# Computed change in volume per atom, substitution energy, density of states near the Fermi level and distance to the site's neighbours across platinum-doped crystals

Each row below is one of 10 platinum-doped crystals, with its change in volume per atom, substitution energy, density of states near the Fermi level and distance to the site's neighbours as calculated by the unnamed code using r2SCAN.

| crystal | crystal structure | defect | change in volume (%) | substitution energy (eV) | DOS within 0.4 eV of the Fermi level (states/eV per atom) | mean distance to neighbours (Å) |
|---|---|---|---|---|---|---|
| VIr3 | Cu3Au type | Pt-doped, cell of 32 atoms | 0.2 | 0.1 | 0.604 | 2.7129 |
| IrO2 | rutile | Pt-doped, cell of 24 atoms | 0.3 | 1.1 | 0.451 | 1.9993 |
| LaCu7O12 | Im-3 | Pt-doped, cell of 40 atoms | 1.8 | −0.5 | 0.424 | 1.9900 |
| MoN | P6_3/mmc | Pt-doped, cell of 32 atoms | 1.5 | 4.5 | 0.400 | 2.3412 |
| AlRh | CsCl type | Pt-doped, cell of 32 atoms | 0.5 | 0.5 | 0.361 | 2.6151 |
| Al4CuIr | R-3m | Pt-doped, cell of 24 atoms | 0.3 | −0.5 | 0.351 | 2.5522 |
| LaIrSi3 | I4mm | Pt-doped, cell of 25 atoms | 0.2 | 0.0 | 0.302 | 2.4367 |
| Ni2Si3 | P6_3/mmc | Pt-doped, cell of 30 atoms | 2.0 | −0.3 | 0.262 | 2.4794 |
| MoP2 | Cmc2_1 | Pt-doped, cell of 36 atoms | 0.8 | 2.2 | 0.215 | 2.5603 |
| Rh3Si2 | P-3m1 | Pt-doped, cell of 30 atoms | 0.6 | 0.2 | 0.212 | 2.6835 |

For Pt-doped Al4CuIr and Pt-doped MoP2 the distance to the site's neighbours is almost the same (2.5522 Å versus 2.5603 Å), yet the substitution energy of Pt-doped Al4CuIr is −0.5 eV and that of Pt-doped MoP2 is 2.2 eV. In this table, distance to the site's neighbours and substitution energy do not appear to be related in any clear way.

The defects are neutral, and their energies are for atoms exchanged with the pure elements.